Status of the defect formation energy and density of states near the Fermi level calculations for silicon vacancies

I have now computed defect formation energy and density of states near the Fermi level for 8 silicon vacancies with PBEsol, running CP2K 2026.2, and the results are collected in the following table.

```
crystal,crystal structure,defect,defect formation energy (eV),DOS within 0.4 eV of the Fermi level (states/eV per atom)
Co3NiSi3Ge,R3,"Si vacancy, cell of 31 atoms",1.381,0.381
NbSiP,P4/nmm,"Si vacancy, cell of 23 atoms",1.855,0.343
TiSiGeC,P3m1,"Si vacancy, cell of 35 atoms",1.922,0.225
TiCoNiSi6,P3m1,"Si vacancy (next to 1 Co, 3 Ni and 6 Si), cell of 35 atoms",2.128,0.363
Ti3NbSi3Ge,Pm,"Si vacancy (site 2 of 3), cell of 31 atoms",2.386,0.661
Si14GeC,P3m1,"Si vacancy (site 3 of 14), cell of 47 atoms",2.666,0.130
HfTiSi4,F222,"Si vacancy (10-fold site), cell of 35 atoms",2.726,0.409
W2MoSi6,Fmmm,"Si vacancy (next to 3 Mo, 5 Si and 2 W), cell of 26 atoms",3.084,0.338
```

The density of states near the Fermi level ranges from 0.130 states/eV per atom for the Si vacancy in Si14GeC to 0.661 states/eV per atom for the Si vacancy in Ti3NbSi3Ge. In this table, the density of states near the Fermi level and the defect formation energy show no clear connection. The density of states near the Fermi level of the Si vacancy in NbSiP, 0.343 states/eV per atom, is close to that of the Si vacancy in W2MoSi6, 0.338 states/eV per atom. The defect formation energy is not, since I get 1.855 eV and 3.084 eV.

I treat the defects as neutral, with energies for atoms exchanged with the pure elements.